Mean nearest-neighbour distance and surface energy computed for a set of films that contain zirconium

The table lists 9 films that contain zirconium with their mean nearest-neighbour distance and surface energy. We calculated these values with rigid-ion Morse, using LAMMPS 22 Jul 2025.

| crystal | crystal structure | film | mean nearest-neighbour distance (Å) | surface energy (J/m²) |
|---|---|---|---|---|
| BaSrZr2O6(100) | I-42m | 11.8 Å | 2.18 | 2.0 |
| SrZrO3(100) | Pnma | 8.7 Å | 2.15 | 1.9 |
| Sr2ZrSnO6(100) | I4/m | 5.8 Å | 2.10 | 1.6 |
| ZrO2(100) | P4_2/mnm | 9.7 Å | 2.07 | 2.5 |
| Li2ZrO3(010) | C2/c | 13.6 Å | 2.04 | 3.0 |
| ZrGeO4(010) | Cmmm | 10.1 Å | 1.92 | 2.2 |
| ZrTiO4(100) | Pmn2_1 | 7.8 Å | 1.85 | 0.9 |
| ZrSiO4(100) | I-4m2 | 7.4 Å | 1.79 | 1.7 |
| ZrSi3O8(010) | Cmmm | 9.5 Å | 1.77 | 2.0 |

No systematic dependence of the mean nearest-neighbour distance on the surface energy appears in these data. The surface energy reaches its maximum of 3.0 J/m² for Li2ZrO3(010). Its minimum, 0.9 J/m², belongs to ZrTiO4(100).